Calculated isotopically pure lattice thermal conductivity at 300 K and lattice parameter a of 9 crystals of space group R-3m that contain oxygen are given below. Method: PET-MAD-S 1.6. Program: UPET 0.3.1.

| crystal | lattice thermal conductivity at 300 K, single isotopes (W/(m K)) | a (Å) |
|---|---|---|
| Ba2AuClO2 | 2.6 | 4.32 |
| Ba2AgClO2 | 3.1 | 4.23 |
| LaOF | 7.0 | 4.04 |
| KLaO2 | 4.8 | 3.71 |
| RbTlO2 | 4.2 | 3.48 |
| KTlO2 | 4.7 | 3.45 |
| NaTlO2 | 5.7 | 3.37 |
| InCuO2 | 19.3 | 3.30 |
| LiAlO2 | 26.0 | 2.79 |

Crystals with a larger lattice parameter a mostly have a lower isotopically pure lattice thermal conductivity at 300 K. Compare LaOF and KTlO2: lattice parameter a 4.04 Å against 3.45 Å, isotopically pure lattice thermal conductivity at 300 K 7.0 W/(m K) against 4.7 W/(m K). Here the larger lattice parameter a comes with an isotopically pure lattice thermal conductivity at 300 K that is higher. The highest isotopically pure lattice thermal conductivity at 300 K belongs to LiAlO2, at 26.0 W/(m K). The lowest belongs to Ba2AuClO2, at 2.6 W/(m K). The series NaTlO2 5.7 W/(m K), KTlO2 4.7 W/(m K), RbTlO2 4.2 W/(m K) replaces one element by the next below it in its group. The isotopically pure lattice thermal conductivity at 300 K falls at each step.